Results for films that contain potassium: density of states near the Fermi level and work function

Here we have 12 films that contain potassium. Their density of states near the Fermi level and work function were computed with PBEsol, using Quantum ESPRESSO 7.5.

| crystal | crystal structure | film | DOS within 0.2 eV of the Fermi level (states/eV per atom) | work function (eV) |
|---|---|---|---|---|
| KLaNb2O6(100) | I-42m | 11.3 Å | 0.343 | 2.9 |
| KTiSe2(11-20) | R3m | 5.6 Å | 0.444 | 3.2 |
| KNi2Sb2P2(100) | Immm | 9.4 Å | 0.479 | 3.9 |
| K2MoCl6(111) | Fm-3m | 22.5 Å | 0.579 | 5.1 |
| KMg3Hg2Bi3(100) | – | 7 Å, Hg at the surface | 0.699 | 4.4 |
| KFe2As2(101) | I4/mmm | 7.1 Å | 0.804 | 4.0 |
| CsKRhF6(10-10) | – | 10 Å, Cs at the surface | 0.815 | 4.4 |
| K2RhF6(10-10) | – | 10 Å, K at the surface | 0.816 | 5.3 |
| CsK(101) | P4/mmm | 11.7 Å | 0.934 | 2.2 |
| CsRb3K2(010) | – | 13 Å, K at the surface | 0.989 | 2.3 |
| KNi2Se2(101) | I4/mmm | 11.1 Å | 1.069 | 4.3 |
| KBaSr2(010) | – | 13 Å, K at the surface | 1.163 | 2.4 |

At one end of the density of states near the Fermi level range we find KBaSr2(010) with 1.163 states/eV per atom, and at the other end KLaNb2O6(100) with 0.343 states/eV per atom. In this table, the work function and the density of states near the Fermi level show no clear relation to each other.